**Films with (001) faces that contain phosphorus with their computed mean nearest-neighbour distance and surface energy**

This entry collects 9 films with (001) faces that contain phosphorus. For each one, the mean nearest-neighbour distance and surface energy were calculated with MACE-MPA-0, and the runs were done in MACE 0.3.16.

```json
[
  {"crystal": "AlPO4(001)", "crystal structure": "P2_1", "film": "4.5 Å", "mean nearest-neighbour distance (Å)": 1.5790, "surface energy (J/m²)": 0.5},
  {"crystal": "NiP2(001)", "crystal structure": "Pa-3", "film": "5.4 Å", "mean nearest-neighbour distance (Å)": 2.2020, "surface energy (J/m²)": 0.9},
  {"crystal": "CuP2(001)", "crystal structure": "P2_1/c", "film": "10.3 Å", "mean nearest-neighbour distance (Å)": 2.2048, "surface energy (J/m²)": 0.9},
  {"crystal": "LuNi4P2(001)", "crystal structure": "P4_2/mnm", "film": "3.5 Å", "mean nearest-neighbour distance (Å)": 2.2799, "surface energy (J/m²)": 1.7},
  {"crystal": "NbNi4P2(001)", "crystal structure": "P4_2/mnm", "film": "7.0 Å", "mean nearest-neighbour distance (Å)": 2.2955, "surface energy (J/m²)": 2.0},
  {"crystal": "MgCu4P2(001)", "crystal structure": "P4_2/mnm", "film": "7.4 Å", "mean nearest-neighbour distance (Å)": 2.3369, "surface energy (J/m²)": 0.8},
  {"crystal": "ScP(001)", "crystal structure": "rock salt", "film": "10.6 Å", "mean nearest-neighbour distance (Å)": 2.6163, "surface energy (J/m²)": 0.9},
  {"crystal": "SrSnP(001)", "crystal structure": "P4/nmm", "film": "8.9 Å", "mean nearest-neighbour distance (Å)": 2.6817, "surface energy (J/m²)": 0.7},
  {"crystal": "LaP(001)", "crystal structure": "rock salt", "film": "12.0 Å", "mean nearest-neighbour distance (Å)": 2.9489, "surface energy (J/m²)": 0.6}
]
```

In this table the mean nearest-neighbour distance and the surface energy show no clear relation to each other. The highest surface energy in the table belongs to NbNi4P2(001), at 2.0 J/m². At the other end, AlPO4(001) has the lowest surface energy, at 0.5 J/m². If you separate out the 3 crystals that contain nickel, their mean surface energy comes to 1.5 J/m². The remaining crystals have a mean of 0.7 J/m².